What follows is a set of 6 crystals of space group Cmcm that contain boron, with the entropy at 298 K, lattice parameter c and Poisson's ratio of each worked out by calculation with PBEsol in VASP 6.6.1.

| crystal | entropy at 298 K (J/(K·mol of atoms)) | c (Å) | Poisson's ratio |
|---|---|---|---|
| AlWB | 19 | 3.104 | 0.235 |
| NiB | 17 | 2.971 | 0.318 |
| AlMoB | 17 | 3.093 | 0.223 |
| VAlB | 16 | 2.992 | 0.192 |
| NbB | 16 | 3.152 | 0.196 |
| CrB | 13 | 2.894 | 0.205 |

Of all the crystals here, NiB has the highest Poisson's ratio, at 0.318, and VAlB the lowest Poisson's ratio, at 0.192. As a loose trend, the entropy at 298 K is higher in those crystals whose Poisson's ratio is higher. The comparison of CrB with VAlB goes against the trend. With 0.205 to 0.192, CrB has the higher Poisson's ratio, but with 13 J/(K·mol of atoms) to 16 J/(K·mol of atoms), its entropy at 298 K is the lower of the two.